## Calculated change in volume per atom, maximum gap near the Fermi level, distance to the site's neighbours and substitution energy of germanium-doped crystals that contain phosphorus

The following table gives calculated values for the change in volume per atom, maximum gap near the Fermi level, distance to the site's neighbours and substitution energy of 9 germanium-doped crystals that contain phosphorus. The calculations were carried out in the unnamed code with PBEsol.

| crystal | crystal structure | defect | change in volume (%) | max. gap near the Fermi level (eV) | mean distance to neighbours (Å) | substitution energy (eV) |
|---|---|---|---|---|---|---|
| CdSiP2 | I-42d | Ge-doped, cell of 40 atoms | 0.137 | 0.672 | 2.56 | 1.6 |
| Al2SbP | P-4m2 | Ge-doped, cell of 32 atoms | -1.415 | 0.322 | 2.44 | 0.8 |
| AlIn3P4 | P-43m | Ge-doped, cell of 32 atoms | 0.828 | 0.827 | 2.44 | 1.9 |
| GaAlP2 | Pmc2_1 | Ge-doped, cell of 32 atoms | 0.818 | 1.053 | 2.42 | 2.0 |
| Ga4AsP3 | Amm2 | Ge-doped, cell of 32 atoms | 0.562 | 0.919 | 2.41 | 1.5 |
| AlGa5As3P3 | Cm | Ge-doped, cell of 36 atoms | 0.078 | 0.816 | 2.40 | 1.3 |
| CuPN2 | I-42d | Ge-doped, cell of 32 atoms | 5.724 | 0.527 | 2.17 | 4.3 |
| AlPO4 | I-4 | Ge-doped, cell of 30 atoms | 0.222 | 3.170 | 1.93 | 6.0 |
| Li2PNO2 | Cmc2_1 | Ge-doped, cell of 36 atoms | 2.944 | 5.189 | 1.79 | 4.6 |

Broadly speaking, the substitution energy increases with the change in volume per atom in this set, so that a larger change in volume per atom generally means a higher substitution energy. The trend does not hold for Ge-doped AlIn3P4 and Ge-doped AlPO4. Although the change in volume per atom of Ge-doped AlIn3P4 is larger (0.828 % compared with 0.222 %), its substitution energy of 1.9 eV is lower than the 6.0 eV of Ge-doped AlPO4. Among these crystals, the substitution energy is highest for Ge-doped AlPO4 and lowest for Ge-doped Al2SbP, with values of 6.0 eV and 0.8 eV respectively. Averaged over the 3 crystals that contain gallium, the substitution energy comes to 1.6 eV, compared with 3.2 eV for the others. The defect energies below are for neutral defects, with atoms exchanged with the pure elements.